This table gives computed density and volume per atom for 17 crystals that contain tin. The calculations used RPBE as implemented in GPAW. Unlike the other columns, the mean atomic mass comes from the formula.

| crystal | structure | density (g/cm³) | volume per atom (Å³) | mean atomic mass (u) |
|---|---|---|---|---|
| Ge2SnPb | P-4m2 | 6.007 | 32.56 | 118 |
| SiSn | zinc blende | 4.263 | 28.59 | 73 |
| GeSn3Pb2 | Imm2 | 6.160 | 37.88 | 141 |
| SnO2 | Pa-3 | 7.139 | 11.68 | 50 |
| SnC | zinc blende | 6.489 | 16.73 | 65 |
| Ru4Si3Sn | R3 | 8.592 | 14.67 | 76 |
| SiSn | R-3m | 4.271 | 28.54 | 73 |
| SnSiO4 | F-43m | 2.507 | 23.27 | 35 |
| SiSn | P-3m1 | 4.272 | 28.53 | 73 |
| Si6SnPb | R3m | 4.126 | 24.87 | 62 |
| LaSn3 | Cu3Au type | 7.178 | 28.63 | 124 |
| SnO2 | I4_1/amd | 5.793 | 14.40 | 50 |
| Ba2ZrSnO6 | Fm-3m | 6.361 | 15.16 | 58 |
| TiSnO4 | I-4m2 | 4.800 | 13.29 | 38 |
| TiSnPb2O6 | I4/m | 8.325 | 13.50 | 68 |
| Si2GeSn3 | Imm2 | 4.585 | 29.27 | 81 |
| Si2GeSn | R3m | 4.045 | 25.40 | 62 |

We observe a positive trend between the volume per atom and the mean atomic mass. Exceptions may occur. SnSiO4 and TiSnPb2O6 form an exception. SnSiO4 leads in volume per atom, with 23.27 Å³ against 13.50 Å³. Its mean atomic mass is lower nonetheless, with 35 u against 68 u. Averaged over the 6 crystals that contain oxygen, the volume per atom is 15.22 Å³. The other crystals give a mean of 26.88 Å³.